**Crystals with the wurtzite structure and their calculated density, lattice parameter c and minimum optical phonon frequency**

For 10 crystals with the wurtzite structure, the density, lattice parameter c and minimum optical phonon frequency were calculated with SCAN, using VASP, and are collected in the table that follows.

| crystal | density (g/cm³) | c (Å) | min. optical phonon at Γ (cm⁻¹) |
|---|---|---|---|
| CdTe | 5.711 | 7.5651 | −40 |
| GeSn | 5.521 | 7.1192 | 42 |
| HgS | 7.506 | 6.8208 | 34 |
| AgCl | 4.513 | 6.8009 | 83 |
| CdS | 4.751 | 6.7544 | 44 |
| GaAs | 5.282 | 6.5851 | 31 |
| AlAs | 3.711 | 6.5839 | 80 |
| BP | 3.002 | 5.2767 | 237 |
| SiC | 3.232 | 5.0431 | 273 |
| MgO | 2.875 | 5.0059 | 200 |

On the whole, crystals with a larger lattice parameter c also have a higher density. Consider, as a counterexample, AgCl and GaAs. The lattice parameter c is 6.8009 Å for AgCl and 6.5851 Å for GaAs, whereas the density is 4.513 g/cm³ and 5.282 g/cm³, so the density of AgCl is lower despite its larger lattice parameter c. Of the crystals in the table, HgS has the highest density, at 7.506 g/cm³, and MgO the lowest, at 2.875 g/cm³. The crystals HgS and CdS have nearly the same lattice parameter c (6.8208 Å and 6.7544 Å) but clearly different densities (7.506 g/cm³ and 4.751 g/cm³). A negative value in the table of phonon frequencies stands for an imaginary frequency. Such a value tells us that the structure is unstable in this form.